Point defects in crystals that contain oxygen: maximum gap near the Fermi level, distance to the site's neighbours and change in volume per atom

The table lists the maximum gap near the Fermi level, distance to the site's neighbours and change in volume per atom of 8 point defects in crystals that contain oxygen. The values were calculated with PBEsol in Quantum ESPRESSO.

```
crystal,crystal structure,defect,max. gap near the Fermi level (eV),mean distance to neighbours (Å),change in volume (%)
ZrO2,rutile,"Ge-doped, cell of 24 atoms",2.765,1.9497,-3.20
WO3,ReO3 type,11.1% Ta,0.877,1.9517,1.03
SiO2,P3_121,5.56% N,3.992,1.7044,0.86
TaNbO5,Pm,5% N,0.928,2.0651,0.57
ZrHfO4,I-4m2,12.5% F,4.131,2.2063,1.69
SiGeO4,I4_1md,"Al-doped, cell of 36 atoms",3.300,1.8764,-0.34
BaPbO3,I4/mcm,16.7% F,0.261,2.3890,6.07
Ba3Zr2O7,I4/mmm,14.3% Cl,2.804,2.6566,8.91
```

Most crystals with a larger change in volume per atom also show a larger distance to the site's neighbours. SiO2 with 5.56% N and Ge-doped ZrO2 are an exception. SiO2 with 5.56% N has the larger change in volume per atom (0.86 % against -3.20 %). Yet its distance to the site's neighbours is smaller, at 1.7044 Å against 1.9497 Å. The change in volume per atom ranges from -3.20 % for Ge-doped ZrO2 to 8.91 % for Ba3Zr2O7 with 14.3% Cl.